Computed transverse speed of sound, longitudinal speed of sound, lattice parameter c and lattice parameter b of some crystals of space group Cmc2_1

Here we compare 6 crystals of space group Cmc2_1 by their transverse speed of sound, longitudinal speed of sound, lattice parameter c and lattice parameter b. The values are not measured but calculated, with Stillinger-Weber in LAMMPS 22 Jul 2025.

```
crystal    transverse speed of sound (km/s)  longitudinal speed of sound (km/s)   c (Å)   b (Å)
Zn2CdTe3                               1.87                               3.626  7.1907  7.6241
CdHg2Se3                               1.74                               3.328  7.0113  7.4393
CdHg2Se2S                              1.85                               3.507  6.9104  7.3515
CdHg2SeS2                              1.96                               3.726  6.8471  7.2556
CdHg2S3                                2.09                               3.947  6.7551  7.1659
Zn3TeS2                                2.72                               5.301  6.5373  6.9443
```

Ranking the crystals by transverse speed of sound or by longitudinal speed of sound gives precisely the same sequence. No crystal in the table exceeds Zn3TeS2 in longitudinal speed of sound, which reaches 5.301 km/s there, and none falls below CdHg2Se3, at 3.328 km/s. If we separate the 3 crystals that contain selenium from the rest, we find a mean longitudinal speed of sound of 3.520 km/s for them and of 4.291 km/s for the others.